Maximum atomic spin moment and formation energy of crystals that contain nickel

Calculated values of the maximum atomic spin moment and formation energy are reported for 14 crystals that contain nickel. VASP was used throughout, with LDA as the method.

```
crystal                    max. spin moment of an atom (μB)  formation energy (eV/atom)
Ni2CuRh (Cmmm)                                        0.121                       0.048
NiAu2Pt (P-6m2)                                       0.289                       0.124
TiAlNi (Amm2)                                         0.315                      −0.505
TaCoNiRu (Pmmm)                                       0.385                      −0.295
MgNiS2 (Fd-3m)                                        0.430                      −0.828
NiPt (R-3m)                                           0.676                      −0.025
Cs2TlNiF6 (Fm-3m)                                     0.883                      −2.390
RbNiF3 (cubic perovskite)                             1.378                      −2.349
Fe3NiB2 (Fmm2)                                        1.559                      −0.367
Fe2Co3Ni3 (P-4m2)                                     2.514                      −0.022
ErNiSb (half-Heusler)                                 2.563                      −0.846
FeCoNiPt (Pmmm)                                       2.680                      −0.094
Fe2Ni5PdPt4 (Pmm2)                                    2.797                      −0.092
MnFe2Ni5Pt4 (Pmm2)                                    3.089                      −0.118
```

No consistent trend linking the maximum atomic spin moment to the formation energy can be identified from the values listed. The synthesizability of these crystals cannot be inferred from calculations of this kind, and a number of them exist only on paper.